# Calculated band gap and mean nearest-neighbour distance of crystals of space group R-3c

Here we collect 6 crystals of space group R-3c. For each one the table gives the band gap and mean nearest-neighbour distance, calculated with PBE using CP2K 2026.2. Band gaps calculated with PBE are usually smaller than measured ones.

```
crystal,band gap (eV),mean nearest-neighbour distance (Å)
Sc2O3,4.130,2.07
Mg4PdO6,1.919,2.04
HfHgO3,1.288,2.13
Fe2S3,0.000,2.25
Zr3O,0.000,2.29
LiNbSe3,0.000,2.56
```

- Among these crystals, LiNbSe3 has the largest mean nearest-neighbour distance (2.56 Å) and Mg4PdO6 the smallest (2.04 Å).
- On the whole, a larger mean nearest-neighbour distance goes with a smaller band gap in this table. Expect some exceptions.
- Not every pair follows this. For Sc2O3 the mean nearest-neighbour distance is 2.07 Å and the band gap is 4.130 eV. For Mg4PdO6 they are 2.04 Å and 1.919 eV. So the larger mean nearest-neighbour distance here comes with the larger band gap.